The following table holds densities of states near the Fermi level of 9 crystals of space group P-4m2, as computed with r2SCAN in VASP. We take structures that were relaxed beforehand with PBE, not with the method of these calculations. We take the mean atomic mass from the formula, not from the calculations.

| crystal | mean atomic mass (u) | DOS within 0.2 eV of the Fermi level (states/eV per atom) |
|---|---|---|
| W7Mo | 172.9 | 0.30 |
| Mn2Ni3Pd3 | 75.7 | 0.61 |
| Ca3Hf3Al2C2 | 73.4 | 0.29 |
| Li2FeTe2 | 65.0 | 0.18 |
| Zr2Al3Ga3 | 59.1 | 0.44 |
| TiTaO4 | 48.8 | 0.38 |
| Ti2Al3Co3 | 44.2 | 0.90 |
| KLiMoN2 | 34.0 | 0.15 |
| Ti3C2F | 31.1 | 0.76 |

We find no clear link between the mean atomic mass and the density of states near the Fermi level for these crystals.